## Calculated density and mean nearest-neighbour distance of crystals of three elements

For each of 10 crystals of three elements, density and mean nearest-neighbour distance are given. These were obtained with r2SCAN, run in the unnamed code.

| crystal | structure | density (g/cm³) | mean nearest-neighbour distance (Å) |
|---|---|---|---|
| ThAlIr | P-62m | 12.10 | 2.8058 |
| Ta2Al5Pt | P4/mmm | 9.07 | 2.7305 |
| ZnSnN2 | R3m | 6.48 | 2.0413 |
| Cd4S3O | Pm-3m | 6.27 | 2.6489 |
| NbBiSe4 | Cmmm | 6.07 | 2.6216 |
| ZrTi7N4 | Amm2 | 5.23 | 2.0717 |
| SiGe4Sn3 | Fmm2 | 5.23 | 2.5218 |
| Al3BN4 | P-43m | 3.33 | 1.7390 |
| Al6GaP7 | R3m | 2.59 | 2.3698 |
| Si3GeO8 | P312 | 2.45 | 1.6178 |

A higher density mostly goes with a larger mean nearest-neighbour distance here. Against this trend, the mean nearest-neighbour distance of ZnSnN2 (2.0413 Å) is smaller than that of SiGe4Sn3 (2.5218 Å), even though the density of ZnSnN2 (6.48 g/cm³) is higher than that of SiGe4Sn3 (5.23 g/cm³). Of all entries, ThAlIr has the highest density (12.10 g/cm³) and Si3GeO8 the lowest (2.45 g/cm³).